Computed values for crystals of four elements: median optical transition energy, refractive index at 589 nm and refractive index at 193 nm

Below are the median optical transition energy, refractive index at 589 nm and refractive index at 193 nm of 19 crystals of four elements. None of these numbers comes from experiment. They were all calculated in VASP at the r2SCAN (shifted to the HSE06 gap) level.

```
crystal              median optical transition energy (eV)  refractive index at 589 nm  refractive index at 193 nm
BaHfP2O8 (P-3m1)                                     13.30                         1.7                        1.95
Sr2SiGeO6 (Pmma)                                     12.59                         1.9                        2.07
Y2TaNbO8 (P2)                                        10.19                         2.1                        2.91
ZnCdC2N4 (R-3m)                                       8.39                         2.1                        2.16
CaNbVO6 (P-1)                                         8.17                         2.2                        2.57
CuSeCN (P6_3mc)                                       6.69                         2.2                        1.53
Ba2HfTiO6 (P4/mmm)                                    9.37                         2.2                        2.07
CuCSN (P6_3mc)                                        6.74                         2.2                        1.61
CuTeCN (P6_3mc)                                       5.87                         2.3                        1.67
HfSnPb2O6 (P4/mmm)                                    7.42                         2.4                        2.34
Ta2PbBi2O9 (I4/mmm)                                   7.49                         2.4                        2.94
Zn3Be2TeS4 (R3m)                                      7.20                         2.4                        3.35
CsMg4AsN2 (P4/mmm)                                    5.28                         2.5                        1.79
CaAg2SiS4 (I222)                                      6.67                         2.6                        2.35
In4Cu4Se5S3 (Imm2)                                    5.14                         3.0                        2.58
ZnCu2GeS4 (I-4)                                       6.36                         3.0                        2.49
In4Cu4Se7S (Imm2)                                     4.93                         3.1                        2.40
ZnCu2GeSe4 (I-42m)                                    4.81                         3.3                        2.44
ZnIn2SnSb4 (I-42m)                                    3.22                         4.1                        0.89
```

For Zn3Be2TeS4 the refractive index at 193 nm is 3.35. No crystal in the table goes above that. For ZnIn2SnSb4 it is 0.89, and none goes below. Look at the refractive index at 193 nm and refractive index at 589 nm columns side by side. No clear trend appears in this set.